**Calculated volume per atom and Young's modulus for crystals that contain nickel**

Each row below is one of 13 crystals that contain nickel, with its volume per atom and Young's modulus as calculated by SevenNet 0.13.0 using SevenNet-l3i5.

| crystal | volume per atom (Å³) | Young's modulus (GPa) |
|---|---|---|
| CoNi2Ru (Cc) | 11.5 | 210.0 |
| NiPtSn2 (Pnnm) | 19.3 | 79.5 |
| Al3NiAg (P3m1) | 15.8 | 102.9 |
| Rb3KNiHgO4 (Amm2) | 24.0 | 33.3 |
| Al2NiRu (P2_1) | 13.3 | 136.6 |
| CoNiSiGe (P2_1/m) | 12.8 | 119.8 |
| Cd3Ni3Au2 (Pmmm) | 16.3 | 85.8 |
| In2NiPd (P2_1/m) | 17.7 | 60.5 |
| Mn3Co4Ni (Amm2) | 10.5 | 271.4 |
| Al4CoNi2Pt (P4mm) | 12.6 | 118.5 |
| Ti2NiPt3Si2 (Pm) | 15.3 | 90.7 |
| Ni3Cu3Se5S (P3m1) | 18.5 | 19.6 |
| NiCu8Ag6Pt (Pm) | 14.5 | 89.0 |

The volume per atom mostly runs against the Young's modulus: when the Young's modulus is higher, the volume per atom is usually smaller. One exception is Al3NiAg. Its Young's modulus is higher than that of NiCu8Ag6Pt (102.9 GPa against 89.0 GPa), yet its volume per atom is larger (15.8 Å³ against 14.5 Å³). At the upper end of the volume per atom range is Rb3KNiHgO4, with 24.0 Å³. At the lower end is Mn3Co4Ni, with 10.5 Å³. If you split the table, the 4 crystals that contain cobalt come to a mean volume per atom of 11.8 Å³, compared with 17.2 Å³ for the rest.